**Computed density, density of states near the Fermi level and lattice parameter a, crystals of the CsCl type**

For each of 7 crystals of the CsCl type, the file records the density, density of states near the Fermi level and lattice parameter a as calculated with MS2 using GPAW.

| crystal | density (g/cm³) | DOS within 0.2 eV of the Fermi level (states/eV per atom) | a (Å) |
|---|---|---|---|
| CuPt | 16.4 | 1.1 | 2.972 |
| CuPd | 10.8 | 1.0 | 2.965 |
| NbMo | 9.5 | 0.6 | 3.207 |
| CdPd | 11.0 | 0.4 | 3.212 |
| ZrRu | 9.3 | 0.3 | 3.248 |
| CdAg | 10.1 | 0.2 | 3.309 |
| RuSi | 8.6 | 0.1 | 2.918 |

The values of density of states near the Fermi level span from 0.1 states/eV per atom (RuSi) up to 1.1 states/eV per atom (CuPt). Crystals with a higher density generally also have a higher density of states near the Fermi level, although the pattern is not without exceptions. CdPd and CuPd go against this tendency. The density of CdPd is higher (11.0 g/cm³ compared with 10.8 g/cm³), but its density of states near the Fermi level, at 0.4 states/eV per atom, is lower than the 1.0 states/eV per atom of CuPd. CuPd (10.8 g/cm³) and CdPd (11.0 g/cm³) are almost matched in density, yet their density of states near the Fermi level differs noticeably, at 1.0 states/eV per atom and 0.4 states/eV per atom respectively.